# Single layers: net spin moment per atom and work function

For 14 single layers, net spin moment per atom and work function were calculated with optB86b-vdW using VASP 6.6.1. The results are listed below. The calculations used structures previously relaxed with PBEsol.

| crystal | net moment per atom (μB) | work function (eV) |
|---|---|---|
| V3SnS8 | 0.23 | 5.8 |
| MnPTe3 | 0.33 | 4.5 |
| VFeCl6 | 0.38 | 6.3 |
| CrNiS2Br2 | 0.46 | 5.7 |
| MnFeP2Te6 | 0.48 | 4.6 |
| CoPtBr4 | 0.51 | 5.1 |
| CoPdBr4 | 0.53 | 5.5 |
| VClO | 0.67 | 5.4 |
| MnFeP2Se6 | 0.75 | 4.9 |
| MnFeP2S6 | 0.78 | 5.2 |
| CoNiBr4 | 0.80 | 5.9 |
| MnPSe3 | 0.91 | 4.9 |
| MnPS3 | 0.92 | 5.2 |
| MnCoBr4 | 1.30 | 5.8 |

The largest net spin moment per atom in the table belongs to MnCoBr4 at 1.30 μB, the smallest to V3SnS8 at 0.23 μB. Knowing work function gives no clear indication of net spin moment per atom for these crystals. The 3 entries that contain vanadium have an average net spin moment per atom of 0.43 μB, compared with 0.71 μB for all other entries.